Calculated lattice parameter a and density of states near the Fermi level, crystals of the CsCl type

I computed lattice parameter a and density of states near the Fermi level for 12 crystals of the CsCl type with LDA, using GPAW 26.7.0. The results are in the table.

| crystal | a (Å) | DOS within 0.2 eV of the Fermi level (states/eV per atom) |
|---|---|---|
| RuMo | 3.053 | 2.10 |
| CoRu | 2.861 | 1.77 |
| LaCd | 3.813 | 1.26 |
| NiRu | 2.854 | 1.10 |
| MnCo | 2.778 | 1.04 |
| LuCd | 3.552 | 0.83 |
| AlSb | 3.488 | 0.51 |
| LuAu | 3.443 | 0.47 |
| MgPd | 3.105 | 0.42 |
| LiMg | 3.359 | 0.40 |
| LiTl | 3.355 | 0.31 |
| ZrZn | 3.255 | 0.29 |

Sorting by lattice parameter a gives no clear order in the density of states near the Fermi level.